Results for crystals with the cubic perovskite structure: volume per atom and density

Runs with PBE in VASP 6.6.1 give the volume per atom and density of 8 crystals with the cubic perovskite structure shown below. The mean atomic mass is not a calculated result. It follows from the formula.

```
crystal  volume per atom (Å³)  mean atomic mass (u)  density (g/cm³)
LiBC3                     8.0                 10.76              2.2
LiCrF3                   13.7                 23.19              2.8
RhBSe3                   16.6                 70.13              7.0
ZrFeS3                   17.1                 48.65              4.7
MnCrSe3                  21.6                 68.77              5.3
YbAuS3                   22.5                 93.24              6.9
TiMoSe3                  24.0                 76.15              5.3
VAuSe3                   25.6                 96.97              6.3
```

The volume per atom ranges from 8.0 Å³ for LiBC3 to 25.6 Å³ for VAuSe3. A higher mean atomic mass mostly goes with a larger volume per atom. Compare RhBSe3 with ZrFeS3: the mean atomic mass of RhBSe3 is higher at 70.13 u (against 48.65 u), but its volume per atom of 16.6 Å³ is smaller than the 17.1 Å³ of ZrFeS3. The mean volume per atom is 22.0 Å³ for the 4 crystals that contain selenium and 15.3 Å³ for all others.